Crystals that contain oxygen: band gaps

For 9 crystals that contain oxygen I have put together the band gaps below. None of these numbers are measured. They come from HSE06 calculations run in the unnamed plane-wave code. The crystal structures themselves had been relaxed beforehand with a different method, PBEsol. Only the mean atomic mass is not a calculated value here. It is taken from the formula of each crystal.

```
crystal,mean atomic mass (u),band gap (eV)
LiScO2 (P4_12_12),21.0,5.919
LiTaO3 (R3c),47.2,5.376
FeRuBi2O6 (P4/mmm),67.1,0.000
Hf2SiSnO8 (I-4m2),52.6,5.309
ReWO6 (Pmma),58.3,0.000
Hf2TiGeO8 (Pmm2),50.5,2.873
Si2GeSnO8 (Imm2),31.3,4.587
KLaZrO4 (P4/nmm),47.6,5.128
Na6WSnO8 (P2),35.5,4.156
```

On the whole, the mean atomic mass goes down as the band gap goes up: where the band gap is larger, the mean atomic mass is mostly lower. The tendency does not hold for Hf2SiSnO8 and Na6WSnO8. Although Hf2SiSnO8 has a larger band gap (5.309 eV against 4.156 eV), its mean atomic mass (52.6 u) is higher than that of Na6WSnO8 (35.5 u).